The electron affinity, ionisation energy and minimum direct gap of sheets that contain sulfur

This table holds calculated electron affinity, ionisation energy and minimum direct gap for 8 sheets that contain sulfur. The method was PBE, run in PySCF. The crystal structures were relaxed beforehand with PBE+D3(BJ).

| crystal | form | electron affinity (eV) | ionisation energy (eV) | minimum direct gap (eV) |
|---|---|---|---|---|
| Au2WS4 | 3 layers | 4.1 | 4.97 | 1.058 |
| MoS2 | 4 layers | 4.2 | 5.18 | 1.744 |
| PtS2 | 3 layers | 4.6 | 5.22 | 1.131 |
| Mo2Se3S | 2 layers | 4.1 | 5.30 | 1.335 |
| WS2 | turned 180°, S over S | 3.8 | 5.48 | 1.951 |
| WMoS4 | single layer | 4.0 | 5.82 | 1.807 |
| HfS2 | 3 layers | 5.3 | 6.54 | 2.021 |
| SnS2 | single layer | 5.5 | 7.06 | 1.857 |

In most pairs of crystals, the one with the larger minimum direct gap also has the higher ionisation energy. MoS2 and PtS2 break the tendency. With 1.744 eV, the minimum direct gap of MoS2 is larger than the 1.131 eV of PtS2. Its ionisation energy, 5.18 eV, is lower than the 5.22 eV of PtS2.